Calculated volume per atom and maximum atomic spin moment of crystals of four elements

The table below lists the volume per atom and maximum atomic spin moment of 12 crystals of four elements. All values were calculated with PBEsol using the unnamed plane-wave code.

| crystal | structure | volume per atom (Å³) | max. spin moment of an atom (μB) |
|---|---|---|---|
| Fe2SnPbO6 | P4/mmm | 10.944 | 2.5 |
| Mg2MnZnO4 | P4mm | 9.770 | 3.9 |
| Nb2VMoO8 | Cmm2 | 10.993 | 1.1 |
| MnFe2Ni6Pd3 | Pm | 11.899 | 3.4 |
| La2NiSiO6 | P4/mmm | 10.756 | 0.4 |
| Hf2VMo2N5 | R3m | 10.341 | 0.3 |
| Li12Mn4SO11 | Amm2 | 10.466 | 2.9 |
| ZrVSiC | R3m | 13.513 | 0.2 |
| AlCoCuRu | I-4m2 | 12.204 | 1.2 |
| LaFeBiO | P4/nmm | 20.332 | 2.6 |
| PaBa2NdO6 | Fm-3m | 17.430 | 2.8 |
| TiMnFeO5 | Amm2 | 11.084 | 3.4 |

When the entries are compared, no systematic connection is found between the maximum atomic spin moment and the volume per atom. The largest volume per atom in the table is found for LaFeBiO (20.332 Å³), and the smallest volume per atom for Mg2MnZnO4 (9.770 Å³).